**Crystals of two elements: Fermi velocity and maximum atomic spin moment**

FLEUR calculations at the LDA (VWN) level were carried out for 6 crystals of two elements, and the resulting Fermi velocity and maximum atomic spin moment are tabulated below. Structural relaxation was carried out in advance with PBE+D3(BJ). The mean atomic mass is not a result of the calculations but follows directly from the formula.

```
crystal	mean atomic mass (u)	mean Fermi velocity (×10⁵ m/s)	max. spin moment of an atom (μB)
TiN (I4/mmm)	30.94	3.63	0.0
CoS (P4/nmm)	45.50	2.46	0.1
VSe2 (CdI2 type)	69.63	3.08	0.0
CrBr2 (CdI2 type)	70.60	1.48	3.5
VTe2 (CdI2 type)	102.05	2.88	0.0
CoI2 (P4/mmm)	104.24	2.28	1.8
```

Crystals with a larger maximum atomic spin moment tend to have a lower Fermi velocity.